Here are 13 crystals that contain arsenic, each with its Fermi velocity, mean nearest-neighbour distance and maximum zone-centre phonon frequency without LO shift as calculated using PBEsol in GPAW.

```json
[
  {"crystal": "LiRh2As (Heusler)", "mean Fermi velocity (×10⁵ m/s)": 2.80, "mean nearest-neighbour distance (Å)": 2.546, "max. phonon at Γ, no LO shift (cm⁻¹)": 446.20},
  {"crystal": "FeSiAs (half-Heusler)", "mean Fermi velocity (×10⁵ m/s)": 3.72, "mean nearest-neighbour distance (Å)": 2.384, "max. phonon at Γ, no LO shift (cm⁻¹)": 287.04},
  {"crystal": "Ni2AsI (R3m)", "mean Fermi velocity (×10⁵ m/s)": 3.76, "mean nearest-neighbour distance (Å)": 2.302, "max. phonon at Γ, no LO shift (cm⁻¹)": 277.37},
  {"crystal": "AlSbAs2 (P-4m2)", "mean Fermi velocity (×10⁵ m/s)": 5.50, "mean nearest-neighbour distance (Å)": 2.546, "max. phonon at Γ, no LO shift (cm⁻¹)": 317.11},
  {"crystal": "Ni2BiAs (P-6m2)", "mean Fermi velocity (×10⁵ m/s)": 5.60, "mean nearest-neighbour distance (Å)": 2.466, "max. phonon at Γ, no LO shift (cm⁻¹)": 267.67},
  {"crystal": "NiSiAs (half-Heusler)", "mean Fermi velocity (×10⁵ m/s)": 5.80, "mean nearest-neighbour distance (Å)": 2.438, "max. phonon at Γ, no LO shift (cm⁻¹)": 233.48},
  {"crystal": "AlSbAsP (Pmm2)", "mean Fermi velocity (×10⁵ m/s)": 6.35, "mean nearest-neighbour distance (Å)": 2.519, "max. phonon at Γ, no LO shift (cm⁻¹)": 312.63},
  {"crystal": "AlInAs2 (P-3m1)", "mean Fermi velocity (×10⁵ m/s)": 6.65, "mean nearest-neighbour distance (Å)": 2.689, "max. phonon at Γ, no LO shift (cm⁻¹)": 250.90},
  {"crystal": "GaCuPtAs (P3m1)", "mean Fermi velocity (×10⁵ m/s)": 7.05, "mean nearest-neighbour distance (Å)": 2.522, "max. phonon at Γ, no LO shift (cm⁻¹)": 246.46},
  {"crystal": "GaAlAs2 (P-3m1)", "mean Fermi velocity (×10⁵ m/s)": 7.17, "mean nearest-neighbour distance (Å)": 2.638, "max. phonon at Γ, no LO shift (cm⁻¹)": 261.13},
  {"crystal": "Al2AsP (R-3m)", "mean Fermi velocity (×10⁵ m/s)": 7.21, "mean nearest-neighbour distance (Å)": 2.550, "max. phonon at Γ, no LO shift (cm⁻¹)": 325.19},
  {"crystal": "ZnInAs (half-Heusler)", "mean Fermi velocity (×10⁵ m/s)": 8.53, "mean nearest-neighbour distance (Å)": 2.816, "max. phonon at Γ, no LO shift (cm⁻¹)": 135.44},
  {"crystal": "InAuAs2 (P4/mmm)", "mean Fermi velocity (×10⁵ m/s)": 8.94, "mean nearest-neighbour distance (Å)": 2.685, "max. phonon at Γ, no LO shift (cm⁻¹)": 176.50}
]
```

The Fermi velocity and the mean nearest-neighbour distance move together for most of these crystals, a higher Fermi velocity generally coming with a larger mean nearest-neighbour distance. One pair that breaks the pattern is NiSiAs and LiRh2As. Although NiSiAs has a higher Fermi velocity (5.80 ×10⁵ m/s, compared with 2.80 ×10⁵ m/s for LiRh2As), its mean nearest-neighbour distance is smaller (2.438 Å, compared with 2.546 Å). Averaged over the 3 crystals that contain indium, the Fermi velocity is 8.04 ×10⁵ m/s. For the others, it is 5.50 ×10⁵ m/s. For Fermi velocity, InAuAs2 sits at the upper end of the table with 8.94 ×10⁵ m/s and LiRh2As at the lower end with 2.80 ×10⁵ m/s.